Using VASP, r2SCAN+rVV10 calculations were carried out for 12 crystals of space group Pnma. The table holds their calculated band gaps. The crystal structures had been relaxed with rev-vdW-DF2 before these calculations. Unlike the other columns, the mean atomic mass came from the formula rather than from the calculations.

\begin{tabular}{lrr}
\hline
crystal & band gap (eV) & mean atomic mass (u) \\
\hline
MnOF & 0.000 & 30 \\
SnSO4 & 4.188 & 36 \\
MoO3 & 2.051 & 36 \\
ZnGeO2 & 1.321 & 43 \\
MoS3 & 0.791 & 48 \\
CdGeO2 & 2.066 & 54 \\
GeSnO2 & 2.224 & 56 \\
GePbO2 & 2.041 & 78 \\
MoSe3 & 0.240 & 83 \\
Sb2Se3 & 1.000 & 96 \\
SnSe & 0.805 & 99 \\
WTeSe & 1.050 & 130 \\
\hline
\end{tabular}

The mean atomic mass and the band gap showed no evident connection across these crystals.